For 6 crystals that contain arsenic, the density of states near the Fermi level and Fermi velocity were calculated with PBE in CP2K and are given in the table. The crystal structures were relaxed with PBEsol before these calculations. Mean atomic masses are taken from the chemical formula and are not results of the calculations.

```
crystal,structure,DOS within 0.2 eV of the Fermi level (states/eV per atom),mean Fermi velocity (×10⁵ m/s),mean atomic mass (u)
VCrAs2,P-3m1,0.587,2.905,63.2
In2AsN,P3m1,0.194,3.603,79.6
InBAs2,P3m1,0.170,4.154,68.9
RuSnAs2,R3m,0.593,4.791,92.4
ZnGeAs2,R3m,0.156,4.834,72.0
ZnIrAs2,R3m,0.427,5.621,101.9
```

The Fermi velocity mostly increases along with the mean atomic mass. This does not hold for In2AsN and InBAs2. The mean atomic mass of In2AsN is higher, 79.6 u against 68.9 u, while its Fermi velocity is lower, 3.603 ×10⁵ m/s against 4.154 ×10⁵ m/s. The Fermi velocity ranges from 2.905 ×10⁵ m/s for VCrAs2 to 5.621 ×10⁵ m/s for ZnIrAs2.